Computed maximum gap near the Fermi level and substitution energy of point defects in crystals that contain cadmium

The table lists maximum gap near the Fermi level and substitution energy for 13 point defects in crystals that contain cadmium. All values were calculated with r2SCAN in GPAW.

```
crystal      crystal structure                      defect  max. gap near the Fermi level (eV)  substitution energy (eV)
CdS2                      Pa-3  Se-doped, cell of 24 atoms                                1.47                       0.2
Ca3CdO4                   Cmmm  Cl-doped, cell of 32 atoms                                2.83                       4.0
Mg2BeCd2Te5                R3m  As-doped, cell of 30 atoms                                1.93                       1.8
MgCdHgS3                  P3m1  In-doped, cell of 24 atoms                                1.28                      -0.3
ZnCdSeS                   P3m1  Br-doped, cell of 36 atoms                                1.15                       0.9
Zn2Cd3HgS6                  Cm  Mg-doped, cell of 36 atoms                                1.48                      -1.7
Al2CdTe4              I4_1/amd  Ag-doped, cell of 28 atoms                                0.95                       1.2
CdHgS2                     R3m  As-doped, cell of 28 atoms                                0.48                       1.8
Cd3HgSe2S2                Pmm2  Sb-doped, cell of 32 atoms                                0.37                       2.1
CdSiAs2                  I-42d  Ga-doped, cell of 40 atoms                                0.87                       0.9
CdGeP2                   I-42d  Pb-doped, cell of 32 atoms                                0.99                       0.9
CdSe                  wurtzite  Lu-doped, cell of 36 atoms                                1.17                      -1.5
ZnCd3Se2S2                P3m1  Mg-doped, cell of 32 atoms                                1.25                      -1.6
```

Across this table, knowing the substitution energy of a crystal says little about its maximum gap near the Fermi level. At 2.83 eV, Cl-doped Ca3CdO4 has the largest maximum gap near the Fermi level in the table. At the other end stands Sb-doped Cd3HgSe2S2, with 0.37 eV.

The energies are for neutral defects. Exchange of atoms is with the pure elements.